# Results for crystals of space group P-62m that contain fluorine: lattice parameter c and band gap

Listed below are 7 crystals of space group P-62m that contain fluorine with their lattice parameter c and band gap. All values were calculated with r2SCAN, using the unnamed code.

| crystal | c (Å) | band gap (eV) |
|---|---|---|
| CaF2 | 3.4896 | 7.9 |
| SrF2 | 3.7088 | 7.7 |
| ThNa2F6 | 3.8220 | 7.3 |
| ThK2F6 | 3.8183 | 7.2 |
| ThRb2F6 | 3.8367 | 7.1 |
| BaF2 | 3.9753 | 7.1 |
| ThCs2F6 | 3.8733 | 7.0 |

A larger lattice parameter c tends to go with a smaller band gap, though not in every case. ThNa2F6 and ThK2F6 are an exception. The lattice parameter c of ThNa2F6, 3.8220 Å, exceeds that of ThK2F6, 3.8183 Å, yet the band gap of ThNa2F6 is larger: 7.3 eV against 7.2 eV. CaF2 7.9 eV, SrF2 7.7 eV, BaF2 7.1 eV: with one element going down the group, the band gap decreases each time. The band gap ranges from 7.0 eV for ThCs2F6 to 7.9 eV for CaF2. The 4 crystals that contain thorium have a mean band gap of 7.2 eV. The others average 7.6 eV.